Elemental crystals: computed c-axis phonon-limited resistivity at 300 K, electron–phonon coupling constant and Fermi velocity

In the following table, 10 elemental crystals are compared by their c-axis phonon-limited resistivity at 300 K, electron–phonon coupling constant and Fermi velocity, each value calculated with PBEsol in the unnamed plane-wave code.

```json
[
  {"crystal": "Au", "structure": "I4/mmm", "c-axis phonon-limited resistivity at 300 K (μΩ cm)": 2, "electron–phonon coupling λ": 0.164, "mean Fermi velocity (×10⁵ m/s)": 13.433},
  {"crystal": "Si", "structure": "I4_1/amd", "c-axis phonon-limited resistivity at 300 K (μΩ cm)": 7, "electron–phonon coupling λ": 0.675, "mean Fermi velocity (×10⁵ m/s)": 12.836},
  {"crystal": "Cu", "structure": "R-3m", "c-axis phonon-limited resistivity at 300 K (μΩ cm)": 2, "electron–phonon coupling λ": 0.128, "mean Fermi velocity (×10⁵ m/s)": 10.069},
  {"crystal": "Os", "structure": "hcp", "c-axis phonon-limited resistivity at 300 K (μΩ cm)": 5, "electron–phonon coupling λ": 0.412, "mean Fermi velocity (×10⁵ m/s)": 7.990},
  {"crystal": "Pt", "structure": "I4/mmm", "c-axis phonon-limited resistivity at 300 K (μΩ cm)": 4, "electron–phonon coupling λ": 0.382, "mean Fermi velocity (×10⁵ m/s)": 6.730},
  {"crystal": "Ru", "structure": "R-3m", "c-axis phonon-limited resistivity at 300 K (μΩ cm)": 19, "electron–phonon coupling λ": 0.555, "mean Fermi velocity (×10⁵ m/s)": 5.484},
  {"crystal": "Ir", "structure": "hcp", "c-axis phonon-limited resistivity at 300 K (μΩ cm)": 6, "electron–phonon coupling λ": 0.544, "mean Fermi velocity (×10⁵ m/s)": 5.436},
  {"crystal": "Hf", "structure": "P6/mmm", "c-axis phonon-limited resistivity at 300 K (μΩ cm)": 35, "electron–phonon coupling λ": 0.452, "mean Fermi velocity (×10⁵ m/s)": 3.654},
  {"crystal": "Pt", "structure": "R-3m", "c-axis phonon-limited resistivity at 300 K (μΩ cm)": 21, "electron–phonon coupling λ": 0.692, "mean Fermi velocity (×10⁵ m/s)": 3.490},
  {"crystal": "Lu", "structure": "R-3m", "c-axis phonon-limited resistivity at 300 K (μΩ cm)": 46, "electron–phonon coupling λ": 0.497, "mean Fermi velocity (×10⁵ m/s)": 2.774}
]
```

On the whole, a higher c-axis phonon-limited resistivity at 300 K goes with a lower Fermi velocity in this table. Compared with Pt (I4/mmm), Si has the higher c-axis phonon-limited resistivity at 300 K (7 μΩ cm against 4 μΩ cm). Even so, its Fermi velocity is higher: 12.836 ×10⁵ m/s against 6.730 ×10⁵ m/s. At one end of the range lies Au, with a Fermi velocity of 13.433 ×10⁵ m/s. At the other lies Lu, with 2.774 ×10⁵ m/s.